# Minimum direct gaps computed for a set of crystals that contain zirconium

The table lists minimum direct gaps for 13 crystals that contain zirconium, calculated with WC in GPAW. The calculations start from structures that had previously been relaxed with PBE. The mean atomic mass depends only on the formula of a crystal and is therefore not part of the calculated results.

| crystal | structure | minimum direct gap (eV) | mean atomic mass (u) |
|---|---|---|---|
| ZrTiPb2O6 | P4mm | 2.3 | 65 |
| ZrTiPb2O6 | Amm2 | 2.2 | 65 |
| Zr2SnPbO6 | Pmm2 | 1.8 | 60 |
| SrZrSnPbO6 | I-4 | 3.2 | 60 |
| Sr2ZrHfO6 | P4/mmm | 3.5 | 54 |
| SrZrTiPbO6 | I-4 | 2.6 | 53 |
| SrZrO3 | Cm | 3.6 | 45 |
| Zr2HfTiO8 | P-42m | 3.3 | 45 |
| Zr3Ge3N8 | R3 | 1.3 | 43 |
| ZrHfTi2O8 | Pm | 2.0 | 41 |
| ZrHfSi2O8 | Pm | 2.2 | 38 |
| ZrSiC2 | P3m1 | 1.2 | 36 |
| ZrTiO4 | P2_1 | 2.7 | 34 |

The mean atomic mass and the minimum direct gap vary largely independently of one another across the table.